This table lists the band gaps of 14 crystals of space group C2/m that contain oxygen, calculated with LDA in GPAW 26.7.0. Structural relaxation was carried out separately, with PBEsol, before the properties were computed. The mean atomic mass is determined by the formula and is therefore independent of the method used.

```
crystal    band gap (eV)  mean atomic mass (u)
Ti2TaNbO8          0.000                 41.47
In3Au5O4           0.000                116.11
Mg5ZnO6            3.562                 23.57
LiO                2.562                 11.47
Nb2O5              2.124                 37.97
TiGe3O8            1.452                 32.81
Ba2TaBiO6          2.305                 76.06
CaV2O6             2.408                 26.44
In3Cu5O4           0.000                 60.52
TiO2               2.776                 26.62
Si3GeO8            3.804                 23.74
AgNbO3             1.644                 49.75
Mo2S3O3            0.000                 42.01
V2CdO6             2.077                 34.48
```

Across the table, the band gap mostly falls as the mean atomic mass rises, though not in every case. The tendency does not hold for Ba2TaBiO6 and Ti2TaNbO8. Although the mean atomic mass of Ba2TaBiO6 is higher (76.06 u compared with 41.47 u), its band gap, 2.305 eV, is larger than that of Ti2TaNbO8, 0.000 eV.